Maximum zone-centre phonon frequency without LO shift and elastic constant C11 across crystals that contain zinc

Take 15 crystals that contain zinc. Their maximum zone-centre phonon frequency without LO shift and elastic constant C11, as listed below, were obtained from PET-OMat-S calculations in UPET.

```
crystal      structure  max. phonon at Γ, no LO shift (cm⁻¹)  C11 (GPa)
ZnPbTe2           R-3m                                   116         59
ZnAu         CsCl type                                   129        114
HgZnTe2            R3m                                   161         61
ZnTe          wurtzite                                   171         71
MgZnGa2Ge2        P3m1                                   189         65
Sr2Zn5Ag5         P6mm                                   199         87
Zn2Cd2Te3Se       P3m1                                   203         58
Zn7Te5Se2          R3m                                   215         79
MgZn2Au        Heusler                                   232         70
LaMn4Zn8        I4/mmm                                   275        163
ZnCuSeS           P3m1                                   284         92
Zn3TeS2           P3m1                                   312         97
Mg2Zn3SeS4         R3m                                   390         94
ZnBe3SeS3          R3m                                   605        148
ZnSiCS             R3m                                   664        249
```

Put the maximum zone-centre phonon frequency without LO shift next to the elastic constant C11. Where the maximum zone-centre phonon frequency without LO shift is higher, the elastic constant C11 is mostly higher as well. Not every pair follows this. For MgZn2Au, the maximum zone-centre phonon frequency without LO shift is 232 cm⁻¹, above the 129 cm⁻¹ of ZnAu. But the elastic constant C11 of MgZn2Au is 70 GPa, which is lower than the 114 GPa of ZnAu. Now split the table. 5 crystals contain sulfur. Their mean maximum zone-centre phonon frequency without LO shift is 451 cm⁻¹. The others average 189 cm⁻¹.